Here you will find 10 crystals of space group Fm-3m with their Fermi velocity, net spin moment per atom, degree of spin polarisation near the Fermi level and density of states near the Fermi level, each value calculated using r2SCAN as implemented in VASP 6.6.1.

| crystal | mean Fermi velocity (×10⁵ m/s) | net moment per atom (μB) | degree of spin polarisation (%) | DOS within 0.2 eV of the Fermi level (states/eV per atom) |
|---|---|---|---|---|
| GaFe3 | 2.89 | 1.91 | 65.4 | 0.95 |
| AlFe3 | 3.03 | 1.86 | 64.8 | 0.95 |
| Fe3Si | 4.09 | 1.65 | 43.1 | 0.72 |
| NbFe3 | 4.15 | 1.48 | 20.5 | 0.65 |
| TaFe3 | 4.27 | 1.44 | 20.6 | 0.62 |
| FeAg3 | 4.46 | 0.78 | 60.4 | 0.71 |
| FeCu3 | 5.14 | 0.77 | 45.7 | 0.52 |
| Ru3Si | 2.69 | 0.76 | 28.6 | 0.92 |
| CoCu3 | 7.54 | 0.48 | 33.6 | 0.44 |
| Cu3Ru | 2.61 | 0.42 | 66.3 | 0.74 |

The density of states near the Fermi level mostly runs against the Fermi velocity. Crystals whose Fermi velocity is higher generally show a lower density of states near the Fermi level. There are exceptions, AlFe3 among them. Its Fermi velocity (3.03 ×10⁵ m/s) is higher than that of Cu3Ru (2.61 ×10⁵ m/s), while its density of states near the Fermi level (0.95 states/eV per atom) is higher than that of Cu3Ru (0.74 states/eV per atom). Averaged over the 3 crystals that contain copper, the density of states near the Fermi level is 0.57 states/eV per atom, compared with 0.79 states/eV per atom for the rest.